Calculations with r2SCAN, carried out in the unnamed plane-wave code, yielded the change in volume per atom and distance to the site's neighbours of the 10 point defects in crystals that contain phosphorus shown in the table.

| crystal | crystal structure | defect | change in volume (%) | mean distance to neighbours (Å) |
|---|---|---|---|---|
| Ga3B4P7 | I-4m2 | 25% Al | 8.540 | 2.3039 |
| GaP | zinc blende | 6.25% Na | 2.075 | 2.6207 |
| Ta4As3P | C2 | Sb-doped, cell of 32 atoms | 1.378 | 2.7081 |
| Be3P2 | Ia-3 | Cu-doped, cell of 40 atoms | 0.245 | 2.2990 |
| NiMoP2 | P6_3/mmc | Mn-doped, cell of 32 atoms | −0.349 | 2.4943 |
| MgSiP2 | I-42d | S-doped, cell of 40 atoms | −0.412 | 2.3224 |
| Hf4BiAsP2 | P-6m2 | Ta-doped, cell of 32 atoms | −0.629 | 2.4793 |
| CdSiP2 | I-42d | Ni-doped, cell of 32 atoms | −0.730 | 2.1833 |
| AlIn4Sb2P3 | R3m | Si-doped, cell of 30 atoms | −1.950 | 2.4837 |
| GaIn6P7 | R3m | 16.7% Ge | −2.183 | 2.4245 |

Among the crystals listed, Ga3B4P7 with 25% Al has the largest change in volume per atom, at 8.540 %, and GaIn6P7 with 16.7% Ge the smallest, at −2.183 %. The change in volume per atom and the distance to the site's neighbours vary largely independently of each other in the table. A mean change in volume per atom of 2.811 % is found for the 3 crystals that contain gallium. The others average −0.350 %.